# The shear modulus, maximum zone-centre phonon frequency without LO shift, mean nearest-neighbour distance and bulk modulus of crystals that contain palladium

What follows is a table of 16 crystals that contain palladium, each given with its shear modulus, maximum zone-centre phonon frequency without LO shift, mean nearest-neighbour distance and bulk modulus. None of these figures was measured: they come from calculations with EAM, carried out in LAMMPS.

```
crystal              shear modulus (GPa)  max. phonon at Γ, no LO shift (cm⁻¹)  mean nearest-neighbour distance (Å)  bulk modulus (GPa)
Co2NiPd (P2_1/m)                   54.57                                   286                                2.515               170.8
Ni6PdPt (Pmm2)                     59.86                                   285                                2.502               181.8
Fe3Ni4Pd2Pt3 (Pmm2)                53.35                                   277                                2.537               178.9
Fe2CoPd (P2/m)                     46.62                                   277                                2.589               157.3
Fe4CoNi2Pd (Amm2)                  41.14                                   269                                2.530               139.8
CoNiPdPt (Pmmm)                    59.47                                   258                                2.608               209.5
Co2AgPd (P2/m)                     57.09                                   258                                2.676               177.8
Fe2NiPd (P4/mmm)                   46.81                                   257                                2.597               147.4
NiPd (C2/m)                        44.42                                   253                                2.572               155.0
Fe2Ni2Pd3Pt (Pmm2)                 54.56                                   249                                2.602               165.9
FeNiPd2 (P4/mmm)                   50.50                                   249                                2.641               168.1
FePd3 (P4/mmm)                     54.06                                   239                                2.657               186.5
FePd3 (Cmmm)                       57.28                                   238                                2.703               194.9
FePd2Pt3 (Pmmm)                    63.85                                   225                                2.639               256.9
FeAgPd6 (P4/mmm)                   48.49                                   220                                2.705               181.5
PdPt4 (R-3m)                       63.38                                   182                                2.756               274.6
```

There is a general tendency for the shear modulus to be higher where the bulk modulus is higher. One departure from the rule concerns FeAgPd6 and Fe2Ni2Pd3Pt. Although FeAgPd6 has the higher bulk modulus (181.5 GPa, compared with 165.9 GPa), its shear modulus of 48.49 GPa is lower than the 54.56 GPa of Fe2Ni2Pd3Pt. FePd3 (P4/mmm) and Co2AgPd form another exception: FePd3 (P4/mmm) has the higher bulk modulus (186.5 GPa against 177.8 GPa), yet its shear modulus of 54.06 GPa is lower than the 57.09 GPa of Co2AgPd. Of all the entries, FePd2Pt3 shows the highest shear modulus and Fe4CoNi2Pd the lowest: 63.85 GPa against 41.14 GPa.